**Band gaps, computed for crystals that contain oxygen**

Values of band gaps for 19 crystals that contain oxygen are given below. They were computed with the unnamed plane-wave code using r2SCAN. The mean atomic mass is not a calculated result. It follows from the chemical formula.

| crystal | mean atomic mass (u) | band gap (eV) |
|---|---|---|
| Pb3O4 (Pbam) | 97.9 | 1.4 |
| Hf2N2O (C2/m) | 80.2 | 2.4 |
| SnO (CsCl type) | 67.4 | 0.4 |
| Ta2O5 (Pmmn) | 63.1 | 2.9 |
| WO3 (P6/mmm) | 58.0 | 1.0 |
| SnO2 (Pm) | 50.2 | 1.7 |
| BaTiO3 (Pm) | 46.6 | 2.7 |
| LaScO3 (Pnma) | 46.4 | 4.5 |
| ZrO2 (Pbca) | 41.1 | 4.3 |
| ZrO2 (Pnma) | 41.1 | 4.7 |
| ZrO2 (P4_2/mnm) | 41.1 | 4.1 |
| K2O (antifluorite) | 31.4 | 2.8 |
| LiNbO3 (P2_1/c) | 29.6 | 3.8 |
| TiO2 (baddeleyite) | 26.6 | 2.7 |
| SiO2 (P4_2/mnm) | 20.0 | 6.5 |
| SiO2 (I4_122) | 20.0 | 5.6 |
| SiO2 (R-3m) | 20.0 | 6.6 |
| Li2MnO3 (C2/m) | 19.5 | 2.5 |
| B2O3 (P3_121) | 13.9 | 7.3 |

Band gap: maximum 7.3 eV for B2O3, minimum 0.4 eV for SnO. In most cases, the larger the band gap, the lower the mean atomic mass.

The tendency does not hold for LaScO3 compared with Li2MnO3. Although LaScO3 has the larger band gap (4.5 eV, against 2.5 eV for Li2MnO3), its mean atomic mass of 46.4 u is higher than the 19.5 u of Li2MnO3. Crystals that contain silicon (3 entries) have a mean band gap of 6.2 eV, the others one of 3.1 eV.